### Single layers that contain bromine compared by maximum atomic spin moment and band gap

None of the values in this table are measured. The maximum atomic spin moment and band gap of these 6 single layers that contain bromine come from MS2 calculations carried out in GPAW. The crystal structures were relaxed beforehand with a different method, PBEsol.

```
crystal    max. spin moment of an atom (μB)  band gap (eV)
CuBr2                                 0.519          0.000
VCrBr5Cl                              2.724          1.369
VAsBr                                 0.871          0.402
CoBr2                                 2.486          1.234
VCrBr3Cl3                             2.714          1.418
VCrBr6                                2.735          0.000
```

Of all the crystals listed, VCrBr6 has the largest maximum atomic spin moment (2.735 μB) and CuBr2 the smallest (0.519 μB). In this table there is no clear relation between band gap and maximum atomic spin moment.